## Calculated defect formation energy and maximum gap near the Fermi level of point defects in crystals that contain beryllium

Data: defect formation energy and maximum gap near the Fermi level of 11 point defects in crystals that contain beryllium, each value calculated in Quantum ESPRESSO with PBE.

```
crystal     crystal structure                                                                                              defect  defect formation energy (eV)  max. gap near the Fermi level (eV)
Mg2BeSeS2                P3m1                                          Se-on-S antisite (next to 3 Be and 1 Mg), cell of 24 atoms                         0.106                                2.51
LaBeSbO                P4/nmm                                                                   Be interstitial, cell of 33 atoms                         1.923                                0.52
ZnBeS2                   P3m1  Be-on-S antisite (next to 3 Be and 1 Zn), −3% biaxial strain in the (0001) plane, cell of 36 atoms                         6.712                                0.76
LiBeAs                 P4/nmm                                                                        Li vacancy, cell of 47 atoms                         1.386                                1.07
ZnBeSe2                  P3m1                                                                 Be-on-Zn antisite, cell of 36 atoms                        -0.284                                2.20
RbBe2BO3F2                R32                                                                         B vacancy, cell of 35 atoms                        11.428                                4.58
BeO                  wurtzite                              Be vacancy, +2.4% biaxial strain in the (0001) plane, cell of 35 atoms                         8.333                                6.62
ZnBe3O4                  Amm2                                                                 Be-on-Zn antisite, cell of 32 atoms                        -2.924                                4.01
ZnBeO2                  I-42d                                                                        Zn vacancy, cell of 31 atoms                         4.666                                2.29
BeSO4                     I-4                                                                         O vacancy, cell of 29 atoms                         3.011                                5.66
SrBe3O4                 P-62c                                                           O vacancy (3-fold site), cell of 47 atoms                         6.888                                1.99
```

For these crystals, the defect formation energy gives no clear indication of the maximum gap near the Fermi level. The defects are neutral, and their energies refer to atoms exchanged with the pure elements.